### Results for elemental crystals: density of states near the Fermi level, mean nearest-neighbour distance and Drude plasma energy

Calculations with LDA in SIESTA 5.4.2 yield the density of states near the Fermi level, mean nearest-neighbour distance and Drude plasma energy of the 7 elemental crystals in the table.

| crystal | DOS within 0.2 eV of the Fermi level (states/eV per atom) | mean nearest-neighbour distance (Å) | Drude plasma energy (eV) |
|---|---|---|---|
| Sn (I4_1/amd) | 0.46 | 3.02 | 9.2 |
| Ti (hcp) | 1.04 | 2.81 | 4.1 |
| Bi (bcc) | 0.63 | 3.39 | 10.6 |
| Si (I4_1/amd) | 0.35 | 2.47 | 10.6 |
| Hf (fcc) | 1.34 | 3.08 | 7.1 |
| Ag (hcp) | 0.27 | 2.81 | 9.3 |
| Cr (bcc) | 0.68 | 2.42 | 7.6 |

Where the Drude plasma energy is higher, the density of states near the Fermi level is mostly lower. The tendency does not hold for Bi and Ag: the Drude plasma energy of Bi is higher (10.6 eV against 9.3 eV), but its density of states near the Fermi level, 0.63 states/eV per atom, is higher than that of Ag, 0.27 states/eV per atom.